Calculated densities of states near the Fermi level for crystals of space group P3m1

This entry collects densities of states near the Fermi level of 11 crystals of space group P3m1. We calculated everything with PBE, using GPAW. The crystal structures were relaxed beforehand with PBEsol. Mean atomic mass comes straight from the formula, not from the calculations.

<table>
<tr><th>crystal</th><th>DOS within 0.2 eV of the Fermi level (states/eV per atom)</th><th>mean atomic mass (u)</th></tr>
<tr><td>In2AuP3</td><td>0.49</td><td>86.6</td></tr>
<tr><td>Si2SnPbC2</td><td>0.31</td><td>67.7</td></tr>
<tr><td>Zr2HfCN2</td><td>0.28</td><td>66.8</td></tr>
<tr><td>GaInSbAs</td><td>0.11</td><td>95.3</td></tr>
<tr><td>CoNiOsSi6</td><td>0.36</td><td>52.9</td></tr>
<tr><td>Si3C5</td><td>0.17</td><td>18.0</td></tr>
<tr><td>GaAuS2</td><td>0.20</td><td>82.7</td></tr>
<tr><td>Zr4Ge3Sn</td><td>0.62</td><td>87.7</td></tr>
<tr><td>CrCdTeS</td><td>0.55</td><td>81.0</td></tr>
<tr><td>Ga3Sb2As</td><td>0.03</td><td>87.9</td></tr>
<tr><td>MgZnCdTe3</td><td>0.33</td><td>97.5</td></tr>
</table>

Zr4Ge3Sn comes out with the highest density of states near the Fermi level, 0.62 states/eV per atom. The lowest density of states near the Fermi level belongs to Ga3Sb2As, at 0.03 states/eV per atom. There is no obvious pattern linking density of states near the Fermi level to mean atomic mass among these crystals. The mean atomic mass of In2AuP3 (86.6 u) is almost that of Ga3Sb2As (87.9 u), while the density of states near the Fermi level is 0.49 states/eV per atom for In2AuP3 and 0.03 states/eV per atom for Ga3Sb2As. If we group the 3 crystals that contain gallium on their own, their density of states near the Fermi level averages 0.11 states/eV per atom. The others average 0.39 states/eV per atom.